What you see in the table are the maximum atomic spin moments of 13 crystals of space group Pmmm that contain cobalt, calculated with WC using FLEUR. These calculations use structures that were relaxed with a different method, PBE. Keep in mind that the mean atomic mass comes from the formula, not from the calculations. Keep in mind that a calculation of this kind cannot show whether each of these crystals can actually be made. Some of them exist only on paper.

```
crystal	mean atomic mass (u)	max. spin moment of an atom (μB)
MnCoPd2	81.68	3.74
MnFeCoPt	91.20	3.43
MnCoNiPd	69.75	3.33
MnFe2Co2Ni7	57.95	3.11
MnCoNi2	57.81	2.93
FeCoNiPt	92.14	2.93
MnFeCoNi	57.10	2.74
MnFe2Co	56.39	2.51
Co2PdPt	104.84	1.94
CoCuAgPt	106.36	1.92
CoNiRu2	79.94	1.01
Ti4Al7Co	36.61	0.98
TiCoCu2	58.47	0.60
```

The maximum atomic spin moment and the mean atomic mass seem unrelated for these crystals, at least in any way the table makes clear. The maximum atomic spin moment spans from 0.60 μB for TiCoCu2 up to 3.74 μB for MnCoPd2. If we split the table, the 7 crystals that contain manganese average 3.11 μB in maximum atomic spin moment, and the others average 1.56 μB.